**Table of band gap and electron affinity: films that contain oxygen**

The table lists 10 films that contain oxygen with their band gap and electron affinity, all calculated with PBEsol in GPAW 26.7.0 with local orbitals.

| crystal | crystal structure | film | band gap (eV) | electron affinity (eV) |
|---|---|---|---|---|
| SiO2(100) | P2_1 | 4.4 Å | 5.922 | 2.18 |
| HfTiO4(010) | P2_1/m | 5.8 Å | 4.015 | 3.59 |
| ScAlO3(11-20) | R3c | 7.6 Å | 3.653 | 3.03 |
| ZrO2(001) | Pnma | 6.5 Å | 3.368 | 3.48 |
| ZrGeO4(100) | C2/m | 5.6 Å | 3.314 | 3.19 |
| ZrTiO4(100) | C2/m | 12.1 Å | 2.960 | 4.47 |
| ScInO3(100) | C2/m | 5.7 Å | 1.878 | 4.30 |
| AlCuO2(11-20) | P6_3/mmc | 4.3 Å | 1.302 | 3.25 |
| InCu3O2(0001) | R-3m | 6.5 Å | 1.025 | 3.75 |
| Mg3ZnSnO5(100) | – | 9 Å, Sn at the surface | 0.690 | 4.53 |

The largest electron affinity in the set belongs to Mg3ZnSnO5(100) at 4.53 eV, the smallest to SiO2(100) at 2.18 eV. The electron affinity and the band gap tend to run against each other. A larger electron affinity usually comes with a smaller band gap.

This does not hold for HfTiO4(010) against ZrGeO4(100). With 3.59 eV its electron affinity is larger than the 3.19 eV of ZrGeO4(100), but its band gap is larger: 4.015 eV compared with 3.314 eV. The electron affinity is almost equal for ZrTiO4(100) (4.47 eV) and Mg3ZnSnO5(100) (4.53 eV), but the band gap is 2.960 eV for the first and 0.690 eV for the second.